**Screening of single layers: effective electron mass and effective hole mass**

For each of 7 single layers, the effective electron mass and effective hole mass given in the table were obtained from LDA calculations carried out with GPAW. Structural relaxation was carried out beforehand with a different method, PBEsol.

| crystal | electron mass (mₑ) | hole mass (mₑ) |
|---|---|---|
| Mo4Te4SeS3 | 0.78 | 5.8 |
| AgBiP2Se6 | 0.16 | 0.9 |
| MoTeSe | 0.60 | 0.9 |
| Mo2SeS3 | 0.53 | 0.6 |
| GaIn2Sb3S9 | 0.18 | 0.5 |
| AgBiAs2Se6 | 0.10 | 0.2 |
| AgBiSb2Se6 | 0.09 | 0.2 |

Crystals that contain molybdenum, 3 in number, show a mean effective hole mass of 2.4 mₑ, while the others show 0.5 mₑ. In the majority of cases, the crystals of larger effective hole mass are also those of larger effective electron mass. One departure from the trend concerns AgBiP2Se6 and Mo2SeS3. With 0.9 mₑ against 0.6 mₑ, AgBiP2Se6 has the larger effective hole mass, but its effective electron mass (0.16 mₑ) is smaller than that of Mo2SeS3 (0.53 mₑ).